### Calculated density, band gap and mean nearest-neighbour distance of crystals that contain sulfur

For 10 crystals that contain sulfur we ran LDA calculations in CP2K. The table shows the resulting density, band gap and mean nearest-neighbour distance. The mean atomic mass column is not computed by the method. It is fixed by the formula of each crystal.

| crystal | structure | density (g/cm³) | band gap (eV) | mean atomic mass (u) | mean nearest-neighbour distance (Å) |
|---|---|---|---|---|---|
| MgCd2Hg2Te3S2 | Cm | 6.220 | 0.000 | 110 | 2.6146 |
| GaTlSeS | P3m1 | 6.507 | 0.000 | 96 | 2.5036 |
| ZrSeS | P3m1 | 5.005 | 0.267 | 67 | 2.5699 |
| ZnAg2SnS4 | I-4 | 5.064 | 0.372 | 66 | 2.3603 |
| ScNi6TeC2S | Pm | 6.922 | 0.000 | 53 | 1.9761 |
| Al8Te2Se3S3 | P3m1 | 3.461 | 0.555 | 50 | 2.4386 |
| VMoS4 | Pmma | 4.659 | 0.000 | 46 | 2.3304 |
| CrS2 | Fd-3m | 3.964 | 0.000 | 39 | 2.2999 |
| TiS2 | Fd-3m | 3.481 | 0.000 | 37 | 2.3836 |
| SiS2 | P3_121 | 2.528 | 2.048 | 31 | 2.1298 |

On the whole, a higher mean atomic mass goes with a larger mean nearest-neighbour distance in this table. Expect some exceptions. Compare ScNi6TeC2S with TiS2: ScNi6TeC2S has a higher mean atomic mass (53 u versus 37 u), and still its mean nearest-neighbour distance of 1.9761 Å is smaller than the 2.3836 Å of TiS2. The largest mean nearest-neighbour distance in the table belongs to MgCd2Hg2Te3S2 (2.6146 Å). The smallest mean nearest-neighbour distance belongs to ScNi6TeC2S (1.9761 Å).